For 13 crystals that contain chromium, the density and mean nearest-neighbour distance were computed at the MACE-MPA-0 level with MACE. The table gives the results. Mean atomic masses are taken from the formulas and do not depend on the calculations.

```
crystal	mean atomic mass (u)	density (g/cm³)	mean nearest-neighbour distance (Å)
Ta2Cr2CN3 (C2/m)	65	11.414	2.0356
Cr2MoN3 (Immm)	40	7.334	2.0581
CrMoB4 (P6/mmm)	32	6.455	1.9419
VCr3B3C (Amm2)	31	6.379	1.9371
MnCrB8 (C2/m)	19	4.303	1.7954
ZrHf2Cr2N5 (R3m)	62	9.751	2.1736
Cr2AlSi (P6_3/mmc)	40	5.315	2.5112
CrW2 (P-3m1)	140	15.412	2.6012
CrBO3 (R-3c)	22	4.085	1.5138
K2CrTlF6 (Fm-3m)	45	3.907	2.2743
Cr2Mo2CN3 (P-6m2)	44	7.801	2.0899
K3LiCr2O8 (P-3m1)	25	2.681	1.9413
Cr2TeSe (P-6m2)	78	6.039	2.7523
```

Cr2TeSe reaches the largest mean nearest-neighbour distance in the table (2.7523 Å), while CrBO3 has the smallest (1.5138 Å). In most pairs of crystals, the one with the higher mean atomic mass also has the larger mean nearest-neighbour distance. Ta2Cr2CN3 and Cr2AlSi go against this tendency. Ta2Cr2CN3 has the higher mean atomic mass (65 u against 40 u), yet its mean nearest-neighbour distance, 2.0356 Å, is smaller than that of Cr2AlSi, 2.5112 Å.